### Crystals of space group P-6m2 that contain boron, calculated Young's modulus, formation energy, volume per atom and elastic constant C12

Below are Young's modulus, formation energy, volume per atom and elastic constant C12 for 6 crystals of space group P-6m2 that contain boron. These are calculated values, obtained with MACE-MPA-0 in MACE 0.3.16.

```
crystal	Young's modulus (GPa)	formation energy (eV/atom)	volume per atom (Å³)	C12 (GPa)
TaVBe2B2	595.8	-0.5792	9.22	161.36
VReB4	395.5	-0.3794	8.87	166.11
MnBC	307.2	-0.0161	8.10	172.63
ScTaBO	303.1	-1.3869	11.82	157.89
LiCo6B4	260.2	-0.1889	8.83	162.96
TaVB2	117.7	0.0701	13.31	180.16
```

A higher formation energy tends to go with a higher elastic constant C12. This is a tendency, not a strict rule. Compare LiCo6B4 with VReB4. The formation energy is -0.1889 eV/atom for LiCo6B4 and -0.3794 eV/atom for VReB4. The elastic constant C12 is 162.96 GPa for LiCo6B4 and 166.11 GPa for VReB4, so LiCo6B4 has the lower elastic constant C12 despite its higher formation energy. For TaVB2 the elastic constant C12 is 180.16 GPa, the highest value here. For ScTaBO it is 157.89 GPa, the lowest value.